### Net spin moment per atom, mean nearest-neighbour distance and energy above the bulk for a set of sheets that contain manganese

This entry collects 14 sheets that contain manganese. For each one, the net spin moment per atom, mean nearest-neighbour distance and energy above the bulk were calculated with PBE+D3(BJ), and the runs were done in VASP.

| crystal | form | net moment per atom (μB) | mean nearest-neighbour distance (Å) | energy above the bulk (J/m²) |
|---|---|---|---|---|
| VMn2SbTe5 | 2 layers | 1.27 | 2.8191 | 0.7 |
| MnS2 | single layer | 0.96 | 2.2144 | 0.4 |
| MnFeTeSe | single layer | 0.94 | 2.4358 | 0.6 |
| Mn3CrO8 | single layer | 0.92 | 1.9155 | 0.3 |
| Mn2FeO6 | 2 layers | 0.89 | 1.9041 | 0.2 |
| Mn2CrO6 | 2 layers | 0.89 | 1.9134 | 0.3 |
| MnPbI2Cl2 | single layer | 0.83 | 2.7519 | 0.2 |
| MnBiSbTe4 | single layer | 0.71 | 2.9438 | 0.5 |
| MnBi2Te4 | 2 layers | 0.71 | 2.9707 | 0.4 |
| MnInBiTe4 | single layer | 0.71 | 2.9082 | 0.5 |
| Mn4TeSe3 | single layer | 0.70 | 2.3920 | 0.5 |
| MnAlGaSe4 | single layer | 0.61 | 2.4350 | 0.4 |
| MnGa2S4 | single layer | 0.60 | 2.3107 | 0.5 |
| MnC2O6 | 2 layers | 0.33 | 1.3601 | 0.1 |

At 1.27 μB, VMn2SbTe5 tops the table in net spin moment per atom, while MnC2O6 sits at the bottom with 0.33 μB. The net spin moment per atom does not appear to depend in any clear way on the energy above the bulk for these crystals.